This entry collects distance to the site's neighbours and change in volume per atom for 10 point defects in crystals that contain arsenic. The values come from PET-OMat-S+D3(BJ) calculations carried out in UPET 0.3.1.

```
crystal       crystal structure                      defect  mean distance to neighbours (Å)  change in volume (%)
In5As2P3                   Imm2                      20% Zn                             2.44                 −4.92
Al3InSb3As                  R3m                    8.33% Se                             2.70                 −1.08
Al4AsP3                      Pm                    12.5% Ge                             2.39                  0.02
Al3InAs4                  P-43m  Ge-doped, cell of 32 atoms                             2.49                  0.27
InAs                zinc blende  Se-doped, cell of 32 atoms                             2.76                  0.66
As4P3Cl3                     Pc  Sb-doped, cell of 40 atoms                             2.66                  0.96
AlGaIn2SbAs3                 Pm  Hg-doped, cell of 32 atoms                             2.66                  1.06
AlCdAsSe                    R3m  Hg-doped, cell of 28 atoms                             2.66                  1.79
Al2Ga2InAs5                 R3m                      25% Sn                             2.71                  3.25
Mg2As2O7                   C2/m                     4.76% P                             2.26                  3.62
```

The largest distance to the site's neighbours here belongs to Se-doped InAs (2.76 Å), and the smallest to Mg2As2O7 with 4.76% P (2.26 Å). The distance to the site's neighbours and the change in volume per atom do not appear to be related in any consistent way here. A similar distance to the site's neighbours does not guarantee a similar change in volume per atom: Al3InSb3As with 8.33% Se and Al2Ga2InAs5 with 25% Sn have a distance to the site's neighbours of 2.70 Å and 2.71 Å, but a change in volume per atom of −1.08 % and 3.25 %.